Here are volume per atom and formation energy for 11 crystals of space group P-6m2 that contain arsenic. Every value was calculated with PBEsol, using GPAW 26.7.0.

| crystal | volume per atom (Å³) | formation energy (eV/atom) |
|---|---|---|
| Ca2Cu2AsP | 18.7 | -0.851 |
| Cd4CuAs3 | 21.3 | 0.134 |
| Zn4As2Se | 23.3 | -0.121 |
| LiMg4As3 | 21.3 | -0.373 |
| Cu4As2Se | 18.0 | 0.255 |
| Ni2BiAs | 16.4 | -0.134 |
| Be4CuAs3 | 14.4 | 0.363 |
| Ba2AuPtAs2 | 26.2 | -0.941 |
| Y2GaAs3 | 22.7 | -0.856 |
| La2AlAs3 | 25.4 | -0.853 |
| Na6BiAs | 27.7 | -0.379 |

Of all entries, Na6BiAs shows the largest volume per atom, 27.7 Å³, and Be4CuAs3 the smallest, 14.4 Å³. In general, a larger volume per atom goes with a lower formation energy in this table. Against the tendency, Zn4As2Se and Ca2Cu2AsP stand the other way round in formation energy: Zn4As2Se has the larger volume per atom (23.3 Å³ vs. 18.7 Å³), but a formation energy of -0.121 eV/atom, which is higher than -0.851 eV/atom. Na6BiAs and Y2GaAs3 break the pattern as well. The volume per atom of Na6BiAs is larger, at 27.7 Å³ compared with 22.7 Å³, but its formation energy (-0.379 eV/atom) is higher than that of Y2GaAs3 (-0.856 eV/atom). Averaged over the 4 crystals that contain copper, the volume per atom is 18.1 Å³, compared with 23.3 Å³ for the rest.